# Table of substitution energy, maximum atomic spin moment and gap between filled and empty levels for point defects in crystals that contain oxygen

This memo reports substitution energy, maximum atomic spin moment and gap between filled and empty levels for 10 point defects in crystals that contain oxygen. All values come from PBE calculations in the unnamed code.

\begin{tabular}{lrrrrr}
\hline
crystal & crystal structure & defect & substitution energy (eV) & max. spin moment of an atom (μB) & gap between filled and empty levels (eV) \\
\hline
Ga2MoO6 & P4\_2/mnm & Cd-doped, cell of 36 atoms & 3.332 & 0.367 & 0.00 \\
SnSO & P2\_13 & N-doped, cell of 48 atoms & 4.062 & 0.547 & 0.00 \\
Mg2SiSnO6 & R3 & B-doped, cell of 40 atoms & 3.852 & 0.206 & 0.00 \\
Mg4ZnO5 & R-3m & N-doped, cell of 40 atoms & 5.081 & 0.445 & 0.00 \\
Be2Al3GaO8 & Pm & Cd-doped, cell of 42 atoms & 7.334 & 0.436 & 0.00 \\
SrTiO3 & cubic perovskite & Fe-doped, cell of 40 atoms & 6.173 & 3.009 & 0.00 \\
Mg2SiGeO6 & R3 & In-doped, cell of 40 atoms & 6.172 & 0.078 & 0.00 \\
Mg4Zn3O7 & C2/m & N-doped, cell of 42 atoms & 5.086 & 0.314 & 0.07 \\
Si3SnO8 & Immm & Ag-doped, cell of 48 atoms & 9.368 & 0.381 & 0.25 \\
Ga3InO6 & Cm & P-doped, cell of 30 atoms & 4.726 & 0.334 & 0.67 \\
\hline
\end{tabular}

Across the table, the maximum atomic spin moment and the gap between filled and empty levels vary without a clear connection. Each defect is neutral, and its energy counts atoms as exchanged with the pure elements.